# Ionisation energy and electron affinity: calculated values for sheets that contain sulfur

The table lists the ionisation energy and electron affinity of 13 sheets that contain sulfur, calculated with LDA in GPAW. The structures were not relaxed with the method used here but were obtained earlier with PBE+D3(BJ).

```
crystal                  form  ionisation energy (eV)  electron affinity (eV)
MoS2                 3 layers                   5.598                     4.6
Bi4Te4SeS            2 layers                   5.165                     4.6
PtSnS4           single layer                   6.246                     5.2
HfS2                 3 layers                   6.458                     5.5
ZrHf2TiS8            2 layers                   6.343                     5.9
WS2                  4 layers                   5.350                     4.4
SnS2       parallel, S over S                   6.787                     5.5
PtSnSe2S2        single layer                   6.116                     5.0
Hf4Se3S5             3 layers                   6.083                     5.5
Pt3Se4S2         single layer                   6.110                     4.7
Sb2S3                3 layers                   5.780                     5.5
WSeS             single layer                   5.597                     3.9
ZrS2                 5 layers                   6.429                     5.8
```

With some exceptions, the crystals with higher ionisation energies are also those with larger electron affinities. SnS2 and ZrHf2TiS8 run against this tendency. Although the ionisation energy of SnS2 is higher, 6.787 eV as against 6.343 eV, its electron affinity (5.5 eV) is smaller than that of ZrHf2TiS8 (5.9 eV). The ionisation energy ranges from 5.165 eV for Bi4Te4SeS to 6.787 eV for SnS2.